The following 11 crystals of three elements are listed with their elastic constant C33, mean nearest-neighbour distance, elastic constant C11 and shear modulus, as calculated in UPET 0.3.1 with PET-MAD-S 1.6.

```
crystal           C33 (GPa)  mean nearest-neighbour distance (Å)  C11 (GPa)  shear modulus (GPa)
Sc6InN7 (R-3m)        415.2                                 2.25     414.36               150.19
HfNbGe2 (P4/mmm)      351.3                                 2.66     218.71                54.29
Lu2InN3 (I4/mmm)      333.1                                 2.33     349.05               130.54
AlCu2Ag (P3m1)        195.8                                 2.52     212.14                28.16
Nb4WSi5 (R-3m)        180.1                                 2.54     222.78                56.56
AlIn5P6 (P3m1)        138.8                                 2.50     113.50                32.57
YAgS2 (P-42_1m)       103.7                                 2.64     111.13                33.10
LaTeF (P6_3mc)        101.0                                 2.76      94.25                20.15
In4Sb3N (P-4m2)        73.5                                 2.61      86.14                21.66
Ca2PCl (P3m1)          73.0                                 2.80      68.71                 9.56
Ca4GaSb (R-3m)         50.9                                 3.11      50.61                16.36
```

Of the crystals listed, Sc6InN7 has the highest shear modulus and Ca2PCl the lowest. Crystals with a higher shear modulus mostly have a higher elastic constant C11 as well. Against the tendency: shear modulus 33.10 GPa for YAgS2 and 28.16 GPa for AlCu2Ag, elastic constant C11 111.13 GPa and 212.14 GPa. The elastic constant C11 of YAgS2 is thus lower despite its higher shear modulus.